Films that contain aluminium: computed work function, density of states near the Fermi level and surface energy

The work function, density of states near the Fermi level and surface energy of 8 films that contain aluminium, calculated at the PBEsol level with GPAW, are listed in the table.

```
crystal,crystal structure,film,work function (eV),DOS within 0.2 eV of the Fermi level (states/eV per atom),surface energy (J/m²)
ScAl(110),CsCl type,21.3 Å,3.736,0.514,1.458
Al12W(001),Im-3,7.5 Å,4.105,0.398,1.305
AlAg(11-20),WC type,7.3 Å,4.232,0.307,1.029
AlCu(10-10),R-3m,6.3 Å,4.350,0.329,1.139
Al9Pt2(001),P2_1/c,4.4 Å,4.383,0.468,1.476
AlRu3(010),Immm,4.3 Å,4.805,1.106,2.100
AlFe(110),CsCl type,6.2 Å,4.833,1.228,2.342
AlSb(110),Cmcm,8.4 Å,4.865,0.376,0.488
```

Within this table, the density of states near the Fermi level shows no systematic dependence on the work function. Among the crystals listed, AlSb(110) exhibits the largest work function, at 4.865 eV, while ScAl(110) exhibits the smallest, at 3.736 eV. Similar work functions are obtained for AlFe(110) and AlSb(110) (4.833 eV against 4.865 eV), whereas their densities of states near the Fermi level are clearly distinct (1.228 states/eV per atom against 0.376 states/eV per atom).